Minimum direct gap, lattice parameter a and effective electron mass of crystals of space group C2/m that contain oxygen

Using the unnamed code with PBEsol, the minimum direct gap, lattice parameter a and effective electron mass were calculated for 7 crystals of space group C2/m that contain oxygen. The table below shows what came out. The mean atomic mass is given for reference. It follows from the formula and is not something the calculations produce.

```
crystal    minimum direct gap (eV)  mean atomic mass (u)   a (Å)  electron mass (mₑ)
La2ScGaO6                      4.3                 48.85  9.6520                 1.1
La2ScAlO6                      4.1                 44.58  9.5265                 0.9
Y2ScAlO6                       4.2                 34.57  9.3025                 0.9
La2ScInO6                      4.4                 53.36  9.9889                 0.9
Lu2ScAlO6                      3.8                 51.79  9.2492                 0.5
ScAlGa2O6                      1.8                 30.74  9.0577                 0.3
ScAlIn2O6                      1.6                 39.76  9.2666                 0.3
```

As a rule, crystals with a larger minimum direct gap also have a larger lattice parameter a, though the rule does not hold in every case. One exception is given by Y2ScAlO6 and La2ScAlO6, with values of minimum direct gap of 4.2 eV and 4.1 eV and values of lattice parameter a of 9.3025 Å and 9.5265 Å. Here the crystal with the larger minimum direct gap, Y2ScAlO6, has the smaller lattice parameter a.